# Mean nearest-neighbour distances in crystals of two elements

Here we compare 7 crystals of two elements. We calculate their mean nearest-neighbour distances with PET-OMat-S, using UPET. We obtain the mean atomic mass from the formula alone, not from the calculations.

| crystal | structure | mean nearest-neighbour distance (Å) | mean atomic mass (u) |
|---|---|---|---|
| CuGe | P6/mmm | 2.57 | 68.1 |
| Ni2Mo | I4/mmm | 2.53 | 71.1 |
| Al5Co2 | C2/m | 2.50 | 36.1 |
| Co9Cu | Amm2 | 2.47 | 59.4 |
| Si2Ge | Cm | 2.39 | 42.9 |
| Cu4O3 | I4_1/amd | 1.88 | 43.2 |
| ScB12 | Fm-3m | 1.77 | 13.4 |

The mean nearest-neighbour distance ranges from 1.77 Å for ScB12 to 2.57 Å for CuGe. The mean nearest-neighbour distance and the mean atomic mass mostly go up together in this table. The tendency fails for Al5Co2 against Cu4O3: the mean nearest-neighbour distance of Al5Co2 is larger (2.50 Å versus 1.88 Å), and still its mean atomic mass is lower (36.1 u versus 43.2 u). For Ni2Mo and Al5Co2, the mean nearest-neighbour distance is almost equal at 2.53 Å and 2.50 Å, whereas the mean atomic mass comes to 71.1 u and 36.1 u.